For 11 films that contain ruthenium, the density of states near the Fermi level and work function were calculated with PBE using VASP, and the results are gathered in the following table. The calculations start from crystal structures that had already been relaxed with PBEsol.

\begin{tabular}{lrrrr}
\hline
crystal & crystal structure & film & DOS within 0.2 eV of the Fermi level (states/eV per atom) & work function (eV) \\
\hline
CoNiRu(100) & P2\_1/m & 8.7 Å & 1.577 & 4.72 \\
Rh3Ru2(0001) & – & 11 Å, Ru at the surface & 1.532 & 5.28 \\
AlRu(110) & CsCl type & 4.2 Å & 1.491 & 4.71 \\
Fe3Co5Ni5Ru2(010) & – & 9 Å, Ru at the surface & 1.350 & 4.92 \\
Rh5Ru(100) & C2/m & 17.0 Å & 1.208 & 4.97 \\
FeCo2Ru(001) & – & 8 Å, Ru at the surface & 1.025 & 4.89 \\
SrRu2As2(100) & I4/mmm & 6.2 Å & 0.586 & 3.94 \\
BaRu2P2(101) & I4/mmm & 11.4 Å & 0.545 & 4.22 \\
RuO2(001) & rutile & 20.1 Å & 0.516 & 4.35 \\
Al2CuRu(110) & Cmme & 4.3 Å & 0.509 & 4.64 \\
YRu2P2(100) & I4/mmm & 10.0 Å & 0.489 & 4.16 \\
\hline
\end{tabular}

The highest density of states near the Fermi level in the table is found for CoNiRu(100), namely 1.577 states/eV per atom, and the lowest for YRu2P2(100), namely 0.489 states/eV per atom. The work function and the density of states near the Fermi level broadly move together in this set, so that crystals with a larger work function mostly show a higher density of states near the Fermi level as well.

An exception can be seen in Rh5Ru(100) compared with CoNiRu(100), since Rh5Ru(100) has a larger work function (4.97 eV as opposed to 4.72 eV) but a lower density of states near the Fermi level (1.208 states/eV per atom as opposed to 1.577 states/eV per atom). A further exception is found for Al2CuRu(110) and SrRu2As2(100). Of the two, Al2CuRu(110) has the larger work function (4.64 eV against 3.94 eV), yet its density of states near the Fermi level of 0.509 states/eV per atom is lower than the 0.586 states/eV per atom of SrRu2As2(100). The mean density of states near the Fermi level is 1.317 states/eV per atom among the 3 crystals that contain cobalt and 0.860 states/eV per atom among those that do not.